Maximum atomic spin moment, volume per atom and formation energy in crystals of space group P4_2/mnm

For 17 crystals of space group P4_2/mnm I give here the maximum atomic spin moment, volume per atom and formation energy. The values come from my own calculations with PBE+U, run in VASP 6.6.1. Of the quantities listed, only the mean atomic mass is not a calculated value, because it is given by the formula.

| crystal | mean atomic mass (u) | max. spin moment of an atom (μB) | volume per atom (Å³) | formation energy (eV/atom) |
|---|---|---|---|---|
| VCr2O6 | 27.88 | 2.7 | 10.21 | −2.21 |
| K4Na2Co2O5 | 30.79 | 2.5 | 19.29 | −1.37 |
| Mn2SeO6 | 31.65 | 3.9 | 10.69 | −1.52 |
| Mn2MoO6 | 33.54 | 3.9 | 11.19 | −1.98 |
| Fe2MoO6 | 33.74 | 4.3 | 10.98 | −1.82 |
| Rb2Na4Fe2O5 | 34.97 | 3.6 | 17.49 | −1.52 |
| V2TeO6 | 36.16 | 1.8 | 11.23 | −2.16 |
| V2WO6 | 42.41 | 1.9 | 11.26 | −2.44 |
| Rb2Zn2Fe4O7 | 42.47 | 3.7 | 14.51 | −1.53 |
| Cr2IrO6 | 43.58 | 2.8 | 10.61 | −1.83 |
| V2BiO6 | 45.21 | 0.9 | 11.99 | −2.11 |
| Ta2NiO6 | 57.40 | 1.8 | 11.65 | −2.91 |
| GdCr4Si2 | 60.20 | 6.9 | 14.53 | −0.17 |
| GdFe4Si2 | 62.40 | 7.0 | 13.56 | −0.42 |
| EuFe4P2 | 62.47 | 6.7 | 13.35 | −0.46 |
| NiHg2F6 | 63.76 | 1.8 | 15.35 | −1.90 |
| EuNi4P2 | 64.10 | 6.6 | 13.46 | −0.63 |

I find the largest maximum atomic spin moment for GdFe4Si2 and the smallest for V2BiO6, at 7.0 μB and 0.9 μB respectively. Where one crystal has a higher formation energy than another, its maximum atomic spin moment is usually larger too.

The tendency does not hold for K4Na2Co2O5 and Mn2MoO6: with −1.37 eV/atom the formation energy of K4Na2Co2O5 is higher than the −1.98 eV/atom of Mn2MoO6, while the maximum atomic spin moment of K4Na2Co2O5, 2.5 μB, is smaller than that of Mn2MoO6, 3.9 μB. Likewise, NiHg2F6 runs against the tendency when set beside VCr2O6: its formation energy is higher (−1.90 eV/atom against −2.21 eV/atom), while its maximum atomic spin moment is smaller (1.8 μB against 2.7 μB). The 12 crystals that contain oxygen have a mean maximum atomic spin moment of 2.8 μB. The others average 5.8 μB.